### Calculated effective electron mass, volume per atom and formation energy for crystals that contain niobium

For 9 crystals that contain niobium, the effective electron mass, volume per atom and formation energy were calculated with r2SCAN using VASP, and the results are collected in the table. No calculation was needed for the mean atomic mass, which followed from the formula.

| crystal | electron mass (mₑ) | volume per atom (Å³) | formation energy (eV/atom) | mean atomic mass (u) |
|---|---|---|---|---|
| YNbO4 (P2/c) | 1.99 | 12.222 | -3.5215 | 40.97 |
| BaNaTiNbO6 (F-43m) | 0.52 | 12.528 | -3.1031 | 39.71 |
| KNa2TaNb2O9 (Pm) | 0.50 | 12.560 | -2.8337 | 39.72 |
| K2NbSbO6 (Fm-3m) | 0.34 | 12.761 | -2.2587 | 38.89 |
| KNbO3 (cubic perovskite) | 0.41 | 12.762 | -2.8196 | 36.00 |
| NaCaHfNbO6 (F-43m) | 0.52 | 12.904 | -3.1935 | 43.05 |
| Rb2NbSbO6 (Fm-3m) | 0.34 | 13.067 | -2.2249 | 48.16 |
| NbVO5 (Pmn2_1) | 1.55 | 13.073 | -2.6929 | 31.98 |
| Nb2Pb4O9 (P-3m1) | 0.54 | 15.937 | -2.0319 | 77.24 |

The volume per atom and the formation energy mostly rose together: crystals with a larger volume per atom generally showed a higher formation energy. NaCaHfNbO6 did not follow this tendency. Its volume per atom was larger than that of KNa2TaNb2O9 (12.904 Å³ against 12.560 Å³), yet its formation energy was lower, at -3.1935 eV/atom against -2.8337 eV/atom. A nearly equal volume per atom did not mean a similar formation energy: K2NbSbO6 (12.761 Å³) and NaCaHfNbO6 (12.904 Å³) gave a formation energy of -2.2587 eV/atom and -3.1935 eV/atom, respectively.